### Maximum gap near the Fermi level, distance to the site's neighbours and change in volume per atom across point defects in crystals that contain carbon

The following table covers 7 point defects in crystals that contain carbon and gives their maximum gap near the Fermi level, distance to the site's neighbours and change in volume per atom as calculated with GFN1-xTB in tblite 0.8.0.

```
crystal	crystal structure	defect	max. gap near the Fermi level (eV)	mean distance to neighbours (Å)	change in volume (%)
SiC	R-3m	P-doped, cell of 28 atoms	0.925	1.90	-1.210
Si4SnC5	R3m	6.25% P	1.591	1.89	-0.760
Si4GeC5	P3m1	Bi-doped, cell of 40 atoms	2.038	2.23	2.295
Si5SnC6	R3	P-doped, cell of 48 atoms	2.669	2.22	2.266
Si3PbC4	P3m1	Ta-doped, cell of 32 atoms	0.887	2.14	-1.540
Si7SnC8	Cm	7.14% Bi	1.826	2.18	2.233
C	R-3m	12.5% B	0.746	1.50	-1.147
```

Crystals with a larger maximum gap near the Fermi level mostly have a larger change in volume per atom as well. One exception is P-doped SiC compared with C with 12.5% B. Its maximum gap near the Fermi level is larger (0.925 eV against 0.746 eV), while its change in volume per atom is smaller (-1.210 % against -1.147 %). P-doped Si5SnC6 has the largest maximum gap near the Fermi level in the table, at 2.669 eV, and C with 12.5% B the smallest, at 0.746 eV.